This table holds 10 crystals that contain aluminium. Its columns give the minimum optical phonon frequency, mean nearest-neighbour distance and formation energy. All values came from PBEsol calculations in the unnamed code.

| crystal | structure | min. optical phonon at Γ (cm⁻¹) | mean nearest-neighbour distance (Å) | formation energy (eV/atom) |
|---|---|---|---|---|
| ScAlN2 | R-3m | 218 | 2.110 | -1.64 |
| TiTaAlW | F-43m | 136 | 2.748 | -0.13 |
| Li2VAlO4 | Pmmn | 101 | 1.866 | -2.40 |
| AlGaCu2S4 | I-42m | 89 | 2.268 | -0.72 |
| TiAl2Mo3C2 | P3m1 | 85 | 2.259 | -0.40 |
| Al3Ga2InN6 | P3m1 | 67 | 1.926 | -0.87 |
| AlGa2In3As6 | C2 | 58 | 2.510 | -0.26 |
| Al2Ga3InAs6 | P31m | 52 | 2.463 | -0.32 |
| AlGa2InP4 | P3m1 | 51 | 2.381 | -0.37 |
| Al4GaAs4P | R3m | 51 | 2.426 | -0.43 |

The mean nearest-neighbour distance ranged from 1.866 Å for Li2VAlO4 to 2.748 Å for TiTaAlW. We saw a tendency in the table. Where the mean nearest-neighbour distance was larger, the formation energy was mostly higher too. Compare ScAlN2 with Al3Ga2InN6. The mean nearest-neighbour distance of ScAlN2 was 2.110 Å, that of Al3Ga2InN6 was 1.926 Å. The formation energy came to -1.64 eV/atom and -0.87 eV/atom. So the formation energy of ScAlN2 was lower, against the tendency.